This entry collects mean nearest-neighbour distance, effective electron mass and band gap for 11 crystals that contain chlorine. The values come from rev-vdW-DF2 calculations carried out in VASP 6.6.1.

```json
[
  {"crystal": "SCl (Aea2)", "mean nearest-neighbour distance (Å)": 2.0342, "electron mass (mₑ)": 2.37, "band gap (eV)": 2.253},
  {"crystal": "PdBrCl (P2/c)", "mean nearest-neighbour distance (Å)": 2.3896, "electron mass (mₑ)": 0.68, "band gap (eV)": 0.424},
  {"crystal": "CrFeBr3Cl3 (R3)", "mean nearest-neighbour distance (Å)": 2.4015, "electron mass (mₑ)": 3.05, "band gap (eV)": 0.387},
  {"crystal": "MgCl2 (Pmma)", "mean nearest-neighbour distance (Å)": 2.4561, "electron mass (mₑ)": 0.38, "band gap (eV)": 4.243},
  {"crystal": "Al2PCl (P3m1)", "mean nearest-neighbour distance (Å)": 2.4941, "electron mass (mₑ)": 0.36, "band gap (eV)": 0.626},
  {"crystal": "Cd3Br4Cl2 (P-1)", "mean nearest-neighbour distance (Å)": 2.7239, "electron mass (mₑ)": 0.29, "band gap (eV)": 2.644},
  {"crystal": "Ca3SnCl8 (P3m1)", "mean nearest-neighbour distance (Å)": 2.7771, "electron mass (mₑ)": 0.62, "band gap (eV)": 2.543},
  {"crystal": "Bi2SeSCl2 (Pmc2_1)", "mean nearest-neighbour distance (Å)": 2.7874, "electron mass (mₑ)": 0.40, "band gap (eV)": 1.731},
  {"crystal": "BiSeCl (Pnma)", "mean nearest-neighbour distance (Å)": 2.8474, "electron mass (mₑ)": 0.35, "band gap (eV)": 1.577},
  {"crystal": "In2ICl (Amm2)", "mean nearest-neighbour distance (Å)": 3.0173, "electron mass (mₑ)": 0.25, "band gap (eV)": 1.023},
  {"crystal": "PbICl (Pnma)", "mean nearest-neighbour distance (Å)": 3.1027, "electron mass (mₑ)": 0.37, "band gap (eV)": 2.639}
]
```

There is a broad tendency for the mean nearest-neighbour distance to fall as the effective electron mass rises, with some exceptions. Compare Bi2SeSCl2 and Al2PCl: the effective electron mass is larger for Bi2SeSCl2 (0.40 mₑ as opposed to 0.36 mₑ), yet the mean nearest-neighbour distance of Bi2SeSCl2 is larger, at 2.7874 Å against 2.4941 Å.